The Young's modulus and lattice parameter c of 8 crystals of the NiAs type are given in the table below. None of these values is measured: each was calculated with PBE+D3(BJ) in CP2K.

| crystal | Young's modulus (GPa) | c (Å) |
|---|---|---|
| AlAs | 105.1 | 5.936 |
| BiSb | 50.7 | 7.837 |
| CdSe | 41.4 | 6.642 |
| AuSn | 61.0 | 5.587 |
| AlN | 466.3 | 4.840 |
| InP | 79.2 | 6.575 |
| CdS | 42.6 | 6.453 |
| InN | 107.2 | 5.694 |

The data suggest that the lattice parameter c tends to decrease as the Young's modulus increases, even if not every crystal follows this. One exception concerns AlAs and AuSn. The Young's modulus is higher for AlAs (105.1 GPa) than for AuSn (61.0 GPa), while the lattice parameter c of AlAs, at 5.936 Å, is larger than that of AuSn, at 5.587 Å. The Young's modulus is highest for AlN, at 466.3 GPa, and lowest for CdSe, at 41.4 GPa.